### Calculated change in volume per atom and distance to the site's neighbours for point defects in crystals that contain zirconium

For each of 14 point defects in crystals that contain zirconium, the change in volume per atom and distance to the site's neighbours were calculated with PBEsol, using GPAW 26.7.0, and are entered in the table.

```
crystal	crystal structure	defect	change in volume (%)	mean distance to neighbours (Å)
ZrV2	cubic Laves	Ti-doped, cell of 24 atoms	-1.1	2.99
Zr2CoNiSi4	Pm	25% Hf	-0.2	2.98
ZrCo2Si2	I4/mmm	Hf-doped, cell of 25 atoms	-0.2	2.95
ZrHfAl6	I4mm	20% Sc	0.2	2.88
ZrTiSi4	F222	16.7% W	-0.6	2.73
ZrTiPd2Si4	Pm	25% Ge	2.8	2.71
Zr2TiPdSi4	Pm	6.25% Ga	0.4	2.69
ZrPtGe	half-Heusler	Ag-doped, cell of 24 atoms	0.6	2.68
ZrMo2	cubic Laves	Mn-doped, cell of 24 atoms	-1.3	2.60
ZrCo2	cubic Laves	W-doped, cell of 24 atoms	2.6	2.44
Zr2CS	P6_3/mmc	25% N	-4.3	2.42
Zr2SeC	R-3m	Hf-doped, cell of 28 atoms	-0.1	2.29
Zr4HfTi2N7	Cm	14.3% C	1.1	2.22
Zr3Ti3C2N4	Pmm2	16.7% Hf	-0.2	2.20
```

Between the distance to the site's neighbours and the change in volume per atom there is no clear connection in this set. Split by whether they contain carbon: 3 crystals do, with a mean distance to the site's neighbours of 2.30 Å, and the rest average 2.72 Å. Ti-doped ZrV2 has the largest distance to the site's neighbours, at 2.99 Å. Zr3Ti3C2N4 with 16.7% Hf has the smallest, at 2.20 Å. Although ZrTiSi4 with 16.7% W and ZrTiPd2Si4 with 25% Ge are close in distance to the site's neighbours, at 2.73 Å and 2.71 Å, their changes in volume per atom of -0.6 % and 2.8 % are well apart.